Calculated with PBEsol in the unnamed plane-wave code, the shear modulus and transverse speed of sound of 12 crystals of space group R3m are listed here.

| crystal | shear modulus (GPa) | transverse speed of sound (km/s) |
|---|---|---|
| B5SbAs3P | 120.30 | 4.844 |
| Al3GaInN5 | 93.57 | 4.415 |
| MgZn3SiSnO8 | 54.18 | 3.124 |
| Al2In3P5 | 36.49 | 3.044 |
| Zn3BeSeS3 | 38.22 | 2.999 |
| Ga7Sb6As | 31.76 | 2.394 |
| Zn3CdSiSnO8 | 29.04 | 2.166 |
| In5Sb3P2 | 22.43 | 2.038 |
| In7Sb6As | 20.98 | 1.924 |
| Mg2Cd2TeSe3 | 14.35 | 1.765 |
| LaSbO3 | 14.07 | 1.675 |
| RbLuAsI | 16.36 | 1.674 |

Shear modulus ranges from 14.07 GPa for LaSbO3 to 120.30 GPa for B5SbAs3P. As a rule, though not in every case, the crystals with a higher transverse speed of sound also have a higher shear modulus. The tendency fails for Al2In3P5 and Zn3BeSeS3: transverse speed of sound 3.044 km/s against 2.999 km/s, shear modulus 36.49 GPa against 38.22 GPa. The crystal with the higher transverse speed of sound, Al2In3P5, has the lower shear modulus.

Some of these crystals exist only on paper, and calculations like these do not tell whether all of them can be made.